For 14 crystals of space group P6_3/mmc, the formation energy and mean nearest-neighbour distance were calculated with PET-OMat-S in UPET, and the results are collected in the following table.

```
crystal,formation energy (eV/atom),mean nearest-neighbour distance (Å)
HfCu3,0.0126,2.645
HfMo2N3,-0.7450,2.207
TiZn2,-0.2024,2.633
MnCoSi,-0.4315,2.359
LiTi2,0.3640,2.660
CdCuP,0.0349,2.514
Zr2AlN,-1.1291,2.452
AlCu3,-0.1936,2.588
ScTlS2,-1.3822,2.762
AlW2N,-0.0875,2.337
Al3Pt2,-0.8543,2.535
SrPtAs,-1.0029,2.779
Au2B3,0.6825,2.072
NbP,-0.5521,2.460
```

At one end of the range lies Au2B3, with a formation energy of 0.6825 eV/atom, and at the other end lies ScTlS2, with a formation energy of -1.3822 eV/atom. No clear relation between the formation energy and the mean nearest-neighbour distance can be discerned in this table.